The 10 crystals that contain antimony in the table are listed with their formation energy, band gap, mean nearest-neighbour distance and transverse speed of sound. These were obtained from calculations with HSE06 in VASP.

| crystal | formation energy (eV/atom) | band gap (eV) | mean nearest-neighbour distance (Å) | transverse speed of sound (km/s) |
|---|---|---|---|---|
| CsZnSb (P-6m2) | -0.47 | 1.06 | 3.111 | 1.893 |
| ZrIrSb (half-Heusler) | -1.24 | 2.14 | 2.729 | 2.776 |
| HfIrSb (half-Heusler) | -1.19 | 1.85 | 2.715 | 2.531 |
| CdSiSb2 (I-42d) | 0.00 | 0.94 | 2.647 | 2.276 |
| TiIrSb (half-Heusler) | -1.06 | 1.74 | 2.644 | 2.706 |
| Cd2Si2Sb3As (C2) | -0.04 | 0.95 | 2.531 | 2.341 |
| Al4GaSb2As3 (I-4m2) | -0.46 | 1.41 | 2.527 | 3.055 |
| CdSiSbAs (I2_12_12_1) | -0.08 | 0.89 | 2.511 | 2.419 |
| Cd2Si2SbAs3 (C2) | -0.14 | 1.17 | 2.460 | 2.536 |
| Mg2Ge2SbAs2P (C2) | -0.29 | 1.46 | 2.448 | 2.646 |

- In most cases, a crystal whose band gap is larger also has a higher transverse speed of sound.
- Compare CsZnSb with CdSiSbAs: the band gap is 1.06 eV and 0.89 eV, so CsZnSb has the larger band gap. The transverse speed of sound of CsZnSb (1.893 km/s) is nevertheless lower than that of CdSiSbAs (2.419 km/s).
- The same deviation also occurs for HfIrSb and Al4GaSb2As3. With 1.85 eV, HfIrSb has the larger band gap of the two (Al4GaSb2As3: 1.41 eV), yet its transverse speed of sound of 2.531 km/s is lower than the 3.055 km/s of Al4GaSb2As3.
- The values TiIrSb 2.706 km/s, ZrIrSb 2.776 km/s, HfIrSb 2.531 km/s show no steady trend in the transverse speed of sound down the group.